The following table gathers the density, formation energy and mean nearest-neighbour distance of 17 crystals that contain silicon. All values come from calculations with PBEsol, carried out in VASP 6.6.1.

\begin{tabular}{lrrr}
\hline
crystal & density (g/cm³) & formation energy (eV/atom) & mean nearest-neighbour distance (Å) \\
\hline
Si2Ge3SnSb8 (Pm) & 5.5 & 0.250 & 2.6478 \\
WSiGe (Ibam) & 11.1 & -0.218 & 2.6121 \\
Ti4Si3Ge (Pmmm) & 5.0 & -0.591 & 2.6015 \\
Mo3Si5Ge (Cm) & 6.8 & -0.531 & 2.5921 \\
Ti10SiGe5 (Amm2) & 5.8 & -0.780 & 2.5566 \\
Ti2NbVSi4 (Pmmm) & 5.2 & -0.498 & 2.5377 \\
ZrTiSi2 (P2\_1/m) & 5.1 & -0.905 & 2.5291 \\
ZrSi4Ge5 (Imm2) & 4.1 & 0.169 & 2.4213 \\
CoSi2 (P6/mmm) & 5.3 & 0.220 & 2.4108 \\
Ni2Ir2SiGe3 (Pm) & 11.1 & -0.449 & 2.3695 \\
BaTlSiH (P3m1) & 6.6 & -0.248 & 2.3691 \\
CoPtRuSi6 (I4mm) & 6.7 & -0.487 & 2.3638 \\
CoRuSi4 (I4\_1/amd) & 5.5 & -0.444 & 2.3258 \\
Ni7PdSi8 (Cm) & 6.3 & -0.581 & 2.2800 \\
HfSiC2 (Pm) & 8.3 & -0.316 & 1.9828 \\
ZrSi4C5 (R3m) & 3.8 & -0.117 & 1.9184 \\
TiSiGeN4 (Cm) & 5.0 & -0.846 & 1.8648 \\
\hline
\end{tabular}

The mean nearest-neighbour distance ranges from 1.8648 Å for TiSiGeN4 up to 2.6478 Å for Si2Ge3SnSb8. Within this set of crystals, the mean nearest-neighbour distance and the density vary without any clear connection between them. Although the mean nearest-neighbour distance of Ni2Ir2SiGe3, 2.3695 Å, is close to that of CoPtRuSi6, 2.3638 Å, the density of the two is clearly different: 11.1 g/cm³ against 6.7 g/cm³.